**Maximum shift of a host atom, defect formation energy and outward shift of the neighbours of point defects in crystals that contain gallium**

The maximum shift of a host atom, defect formation energy and outward shift of the neighbours of 11 point defects in crystals that contain gallium are shown below. They were computed with SevenNet at the SevenNet-l3i5+D3(BJ) level.

\begin{tabular}{lrrrrr}
\hline
crystal & crystal structure & defect & max. shift of a host atom (Å) & defect formation energy (eV) & mean outward shift of neighbours (Å) \\
\hline
GaIn3Te2Se2 & P3m1 & In vacancy (site 1 of 3), cell of 31 atoms & 1.35 & 1.73 & -0.8 \\
GaIn3Se4 & P3m1 & Ga vacancy, cell of 31 atoms & 1.28 & 1.48 & -0.6 \\
AlGaS3 & C2/m & S vacancy (next to 3 Al and 1 Ga), cell of 29 atoms & 0.98 & 2.86 & -0.1 \\
GaAlAs2 & R3m & As vacancy (next to 3 Al and 1 Ga), cell of 27 atoms & 0.62 & 3.31 & -0.4 \\
Al7GaAs4P4 & Pmm2 & P vacancy (next to 3 Al and 1 Ga), cell of 31 atoms & 0.47 & 3.60 & -0.4 \\
Al4GaP5 & R3m & Al vacancy (site 3 of 4), cell of 29 atoms & 0.34 & 3.90 & -0.3 \\
AlGaSbP & Cm & P-on-Sb antisite, −1.5\% biaxial strain in the (10-10) plane, cell of 36 atoms & 0.25 & -0.85 & -0.2 \\
Sc2AlGaO6 & R3 & Sc vacancy (site 2 of 2), cell of 39 atoms & 0.23 & 11.76 & 0.1 \\
GaAlN2 & P4/mmm & N vacancy (next to 2 Al and 4 Ga), +0.8\% biaxial strain in the (001) plane, cell of 31 atoms & 0.14 & 3.47 & 0.0 \\
AlGaIn2N4 & P3m1 & Al-on-Ga antisite, cell of 32 atoms & 0.06 & -1.65 & -0.1 \\
Sc3Al2GaN6 & R3 & N vacancy (site 2 of 4), cell of 23 atoms & 0.04 & 4.36 & 0.0 \\
\hline
\end{tabular}

The smallest outward shift of the neighbours is found for the In vacancy in GaIn3Te2Se2, with -0.8 Å. The largest is found for the Sc vacancy in Sc2AlGaO6, with 0.1 Å. Crystals with a larger maximum shift of a host atom mostly have a smaller outward shift of the neighbours. The tendency does not hold for the S vacancy in AlGaS3 and the Al vacancy in Al4GaP5. The maximum shift of a host atom of the S vacancy in AlGaS3 is larger: 0.98 Å against 0.34 Å. But its outward shift of the neighbours is larger: -0.1 Å against -0.3 Å. The Sc vacancy in Sc2AlGaO6 and the Al-on-Ga antisite in AlGaIn2N4 likewise depart from the pattern. Although the Sc vacancy in Sc2AlGaO6 has a larger maximum shift of a host atom (0.23 Å versus 0.06 Å), its outward shift of the neighbours is larger (0.1 Å versus -0.1 Å). The mean outward shift of the neighbours is -0.5 Å for the 3 crystals that contain indium. It is -0.2 Å for the rest. The defects are neutral. Their energies are for atoms exchanged with the pure elements.